Below are 12 crystals that contain vanadium. Their density and volume per atom come from PBE calculations carried out in VASP. The mean atomic mass is not a result of the calculations. It follows from the formula. Volumes from PBE tend to be a little larger than measured ones, which makes the densities slightly too low.

| crystal | structure | mean atomic mass (u) | density (g/cm³) | volume per atom (Å³) |
|---|---|---|---|---|
| TiNbVN3 | Imm2 | 39 | 6.6 | 9.78 |
| ZrV2N3 | C2/m | 39 | 6.5 | 10.06 |
| ZrVC2 | C2/m | 42 | 6.3 | 11.02 |
| V3Al | Pm-3n | 45 | 5.4 | 13.89 |
| Sr2VIrO6 | I4/m | 51 | 7.1 | 12.06 |
| V2WC3 | I4/mmm | 54 | 9.3 | 9.59 |
| Nb3VP4 | Pmm2 | 57 | 6.1 | 15.41 |
| V3As | Pm-3n | 57 | 7.1 | 13.25 |
| ScVSbP | P6_3mc | 62 | 5.5 | 18.70 |
| VGe2Sb | R3m | 79 | 6.5 | 20.36 |
| VW3Si4Ge4 | Imm2 | 84 | 9.7 | 14.38 |
| VW | P4/mmm | 117 | 13.1 | 14.84 |

A larger volume per atom tends to go with a higher mean atomic mass in this table. ZrVC2 and V2WC3 go against this tendency: ZrVC2 has the larger volume per atom (11.02 Å³ against 9.59 Å³), yet its mean atomic mass, 42 u, is lower than that of V2WC3, 54 u.